The table below lists the minimum direct gap and ionisation energy of 11 films that contain oxygen. All values were calculated with PBE0@PBE in GPAW 26.7.0. A different method, r2SCAN, had been used to relax the crystal structures before these calculations were made.

```
crystal,crystal structure,film,minimum direct gap (eV),ionisation energy (eV)
CsClO4(001),F-43m,12.1 Å,8.084,8.7
LaTaO4(010),P2/c,11.3 Å,6.814,8.3
SiO2(0001),P3_221,5.5 Å,6.385,10.0
Al2SiGeO7(010),Cm,11.8 Å,5.690,8.8
SnSiO4(010),P2_12_12,4.9 Å,5.566,9.7
NaNbO3(11-20),R3c,8.2 Å,5.564,8.7
Li5AlO4(010),Pmmn,6.4 Å,5.283,6.5
Y2O3(010),Pccn,6.1 Å,5.059,7.3
HfNbNO3(100),P2_1,5.0 Å,4.716,8.2
InHO2(100),Pmn2_1,8.3 Å,3.848,7.9
ZnO(110),zinc blende,11.3 Å,3.439,7.8
```

It can be seen that ionisation energy and minimum direct gap mostly rise together: the crystals with a higher ionisation energy usually have a larger minimum direct gap. The trend does not hold everywhere. Compared with LaTaO4(010), SnSiO4(010) has a higher ionisation energy (9.7 eV against 8.3 eV), but its minimum direct gap is smaller (5.566 eV against 6.814 eV). A further exception is found for InHO2(100) and Li5AlO4(010). The higher ionisation energy is held by InHO2(100) (7.9 eV against 6.5 eV), yet its minimum direct gap is smaller: 3.848 eV compared with 5.283 eV for Li5AlO4(010). The ionisation energy ranges from 6.5 eV for Li5AlO4(010) to 10.0 eV for SiO2(0001). The table can be split into the 3 crystals that contain silicon and the rest. The mean ionisation energy is 9.5 eV for the first group and 7.9 eV for the second. The ionisation energy of CsClO4(001) (8.7 eV) is close to that of Al2SiGeO7(010) (8.8 eV). Their minimum direct gap, however, differs clearly, with 8.084 eV for CsClO4(001) against 5.690 eV for Al2SiGeO7(010).